The table lists elastic constant C12, elastic constant C44 and lattice thermal conductivity at 300 K for 7 crystals of two elements, all calculated with PET-MAD-S 1.6 in UPET 0.3.1.

| crystal | structure | C12 (GPa) | C44 (GPa) | lattice thermal conductivity at 300 K (W/(m K)) |
|---|---|---|---|---|
| SrCl2 | fluorite | 20.72 | 9.76 | 2.6 |
| ZnSe | wurtzite | 43.34 | 23.91 | 19.0 |
| CaO | rock salt | 53.15 | 75.06 | 26.3 |
| RuSi | P2_13 | 133.47 | 96.67 | 8.7 |
| AlN | zinc blende | 141.89 | 193.39 | 298.3 |
| Al2O3 | R-3c | 150.43 | 141.19 | 32.0 |
| ZrO2 | P4_2/nmc | 207.10 | 24.84 | 4.8 |

AlN has the highest elastic constant C44, at 193.39 GPa. SrCl2 has the lowest, at 9.76 GPa. There is a general tendency here for a higher lattice thermal conductivity at 300 K to go with a higher elastic constant C44. Compare ZnSe with RuSi: ZnSe has the higher lattice thermal conductivity at 300 K (19.0 W/(m K) against 8.7 W/(m K)) but the lower elastic constant C44 (23.91 GPa against 96.67 GPa).